# Calculated maximum gap near the Fermi level and distance to the site's neighbours for silicon-doped crystals that contain arsenic

For 19 silicon-doped crystals that contain arsenic I calculated the maximum gap near the Fermi level and distance to the site's neighbours with PBEsol, using VASP. The results are in the table below.

```
crystal     crystal structure                                                                defect  max. gap near the Fermi level (eV)  mean distance to neighbours (Å)
AlIn2AsP2               I-4m2                                            Si-doped, cell of 30 atoms                                 0.8                             2.54
AlGa2As2P               I-4m2                                            Si-doped, cell of 30 atoms                                 1.2                             2.38
Al5Ga2As7                  C2                                            Si-doped, cell of 28 atoms                                 1.3                             2.41
AlInAs2                    Cm                                            Si-doped, cell of 24 atoms                                 0.6                             2.40
Al3SbAsP                 P3m1  Si-doped, +2.4% biaxial strain in the (0001) plane, cell of 24 atoms                                 0.5                             2.45
Al3SbAs2                 P3m1                                            Si-doped, cell of 24 atoms                                 0.4                             2.43
GaBAsP                    R3m  Si-doped, −1.2% biaxial strain in the (0001) plane, cell of 28 atoms                                 0.5                             2.27
Ga2InAs2P                Imm2                                            Si-doped, cell of 30 atoms                                 0.4                             2.45
B6AsP5                     Cm                                            Si-doped, cell of 36 atoms                                 1.0                             2.01
Al2BAsP2                I-4m2                                            Si-doped, cell of 30 atoms                                 0.5                             2.36
Ga2InAsP2                Imm2                                            Si-doped, cell of 30 atoms                                 0.5                             2.46
Al2Ga2As3P                 Pm                                            Si-doped, cell of 32 atoms                                 0.8                             2.36
Al5GaAs6                 Pmm2                                            Si-doped, cell of 24 atoms                                 0.9                             2.42
Al2GaAs2P                P3m1                                            Si-doped, cell of 24 atoms                                 0.9                             2.43
Al3InAs4                P-43m                                            Si-doped, cell of 32 atoms                                 1.2                             2.46
Al2Ga3As5                 R3m                                            Si-doped, cell of 30 atoms                                 0.5                             2.39
Mg2AsCl                  P3m1  Si-doped, −1.2% biaxial strain in the (0001) plane, cell of 36 atoms                                 0.8                             2.60
B6As                     R-3m                                            Si-doped, cell of 28 atoms                                 1.9                             2.04
Al3BAs2P2                P3m1                                            Si-doped, cell of 32 atoms                                 0.2                             2.27
```

I looked for a link between distance to the site's neighbours and maximum gap near the Fermi level here and did not find a clear one. For Si-doped Ga2InAs2P the distance to the site's neighbours is 2.45 Å and for Si-doped Al3InAs4 it is 2.46 Å, nearly the same, while the maximum gap near the Fermi level is 0.4 eV for Si-doped Ga2InAs2P and 1.2 eV for Si-doped Al3InAs4. Distance to the site's neighbours ranges from 2.01 Å for Si-doped B6AsP5 up to 2.60 Å for Si-doped Mg2AsCl.